Using SIESTA 5.4.2 with vdW-DF-cx, we obtained the density of states near the Fermi level and volume per atom of 13 crystals that contain aluminium, listed below.

| crystal | DOS within 0.2 eV of the Fermi level (states/eV per atom) | volume per atom (Å³) |
|---|---|---|
| TiAl (NiAs type) | 1.2 | 16.604 |
| TiAl (P4/nmm) | 0.9 | 16.373 |
| TiAl (P4/mmm) | 0.9 | 16.067 |
| AlRu (CsCl type) | 0.8 | 13.389 |
| Al6Co2Ni (P-3m1) | 0.6 | 15.122 |
| Al3NiRhIr (P3m1) | 0.5 | 13.075 |
| Al3Cu3Ir2 (C2/m) | 0.3 | 13.132 |
| AlFeBi2O6 (C2/m) | 0.3 | 11.062 |
| Al2NiRu (P4/mmm) | 0.2 | 12.686 |
| Al3Cu3Ag2 (C2/m) | 0.2 | 14.239 |
| Al6CuRu2 (C2/m) | 0.2 | 14.012 |
| LaAlGe (I4_1md) | 0.2 | 23.216 |
| NaAlSi (P4/nmm) | 0.1 | 20.928 |

No clear trend links the volume per atom to the density of states near the Fermi level within this table. For AlRu and Al3Cu3Ir2, the volume per atom is almost the same (13.389 Å³ and 13.132 Å³), while the density of states near the Fermi level differs markedly (0.8 states/eV per atom and 0.3 states/eV per atom).